Computed minimum direct gap and ionisation energy for films with (10-10) faces that contain nitrogen

The following table holds minimum direct gap and ionisation energy of 21 films with (10-10) faces that contain nitrogen, as computed with HSE06@PBE in GPAW. Before these calculations, another method, PBEsol, relaxes the crystal structures.

| crystal | crystal structure | film | minimum direct gap (eV) | ionisation energy (eV) |
|---|---|---|---|---|
| Ga3As2N(10-10) | – | 10 Å, N at the surface | 0.48 | 5.179 |
| InN(10-10) | – | 12 Å, In at the surface | 0.70 | 5.827 |
| GaIn3N4(10-10) | – | 12 Å, Ga at the surface | 0.89 | 6.114 |
| AlIn3N4(10-10) | – | 12 Å, Al at the surface | 1.13 | 5.905 |
| Ga2InN3(10-10) | – | 8 Å, In at the surface | 1.28 | 5.554 |
| ZrCdN2(10-10) | R-3m | 3.8 Å | 1.28 | 5.078 |
| AlIn5N6(10-10) | P31m | 15.6 Å | 1.36 | 6.042 |
| Al2InN3(10-10) | – | 8 Å, In at the surface | 1.57 | 5.602 |
| Ca2HN(10-10) | P-3m1 | 12.0 Å | 1.58 | 2.752 |
| Ga4InN5(10-10) | – | 14 Å, In at the surface | 1.58 | 5.563 |
| Li3N(10-10) | P6/mmm | 9.4 Å | 2.10 | 3.661 |
| Al3GaIn2N6(10-10) | – | 9 Å, In at the surface | 2.17 | 5.883 |
| AlGa3In2N6(10-10) | P31m | 9.9 Å | 2.37 | 6.248 |
| Ga5InN6(10-10) | P31m | 9.7 Å | 2.65 | 6.784 |
| AlGa5N6(10-10) | P31m | 4.8 Å | 2.66 | 6.428 |
| GaN(10-10) | wurtzite | 13.8 Å | 2.88 | 6.548 |
| AlGa4N5(10-10) | – | 14 Å, Al at the surface | 3.10 | 6.318 |
| Ga4BN5(10-10) | – | 14 Å, B at the surface | 3.19 | 6.710 |
| Al5GaN6(10-10) | – | 9 Å, Al at the surface | 4.11 | 6.765 |
| AlN(10-10) | wurtzite | 16.2 Å | 4.12 | 6.586 |
| BN(10-10) | wurtzite | 6.6 Å | 6.00 | 6.526 |

We see a general tendency for a higher ionisation energy to go with a larger minimum direct gap. Not every pair follows the pattern. For GaIn3N4(10-10) and Li3N(10-10), the ionisation energies are 6.114 eV and 3.661 eV, so GaIn3N4(10-10) has the higher ionisation energy, yet the minimum direct gaps are 0.89 eV and 2.10 eV, and the minimum direct gap of GaIn3N4(10-10) is the smaller one.

Likewise, the comparison of InN(10-10) with Ca2HN(10-10) runs against the tendency. InN(10-10) has the higher ionisation energy, 5.827 eV compared with 2.752 eV, but its minimum direct gap of 0.70 eV is smaller than the 1.58 eV we compute for Ca2HN(10-10). Among these crystals, 10 contain indium. Their minimum direct gap averages 1.57 eV, while the rest average 2.86 eV.